Below you will find distance to the site's neighbours and maximum gap near the Fermi level of 14 niobium-doped crystals. The numbers come from PBEsol calculations run in the unnamed plane-wave code.

| crystal | crystal structure | defect | mean distance to neighbours (Å) | max. gap near the Fermi level (eV) |
|---|---|---|---|---|
| WMoTe4 | – | Nb-doped, sheet, cell of 36 atoms | 2.755 | 1.13 |
| ZnS | P6_3mc | Nb-doped, cell of 32 atoms | 2.416 | 1.48 |
| InGaZnO4 | R3m | Nb-doped, cell of 28 atoms | 2.076 | 1.27 |
| Ba2ZrHfO6 | P4/mmm | Nb-doped, cell of 40 atoms | 2.031 | 2.96 |
| CdSnO3 | R32 | Nb-doped, cell of 40 atoms | 2.013 | 0.72 |
| MgTiTa2O8 | P2 | Nb-doped, cell of 24 atoms | 1.992 | 2.70 |
| LiLaTi2O6 | Pmm2 | Nb-doped, cell of 40 atoms | 1.970 | 1.96 |
| Si3N4 | P6_3/m | Nb-doped, cell of 42 atoms | 1.969 | 2.17 |
| Si2N2O | Cmc2_1 | Nb-doped, cell of 40 atoms | 1.956 | 2.83 |
| CaV2O6 | C2/m | Nb-doped, cell of 27 atoms | 1.929 | 2.81 |
| SiO2 | P3_221 | Nb-doped, cell of 27 atoms | 1.906 | 3.70 |
| Ba4Ta2O9 | P6_3/m | Nb-doped, cell of 30 atoms | 1.881 | 3.95 |
| Na2MoO4 | spinel | Nb-doped, cell of 56 atoms | 1.854 | 4.26 |
| Sr3V2O8 | R-3m | Nb-doped, cell of 26 atoms | 1.832 | 3.69 |

Nb-doped WMoTe4 comes out on top for distance to the site's neighbours with 2.755 Å, while Nb-doped Sr3V2O8 sits at the bottom with 1.832 Å. Sorting by distance to the site's neighbours mostly sorts by maximum gap near the Fermi level in reverse: crystals with a larger distance to the site's neighbours generally show a smaller maximum gap near the Fermi level. Compare Nb-doped Ba2ZrHfO6 with Nb-doped Si3N4: Nb-doped Ba2ZrHfO6 has the larger distance to the site's neighbours, 2.031 Å against 1.969 Å, and still its maximum gap near the Fermi level is larger, 2.96 eV against 2.17 eV.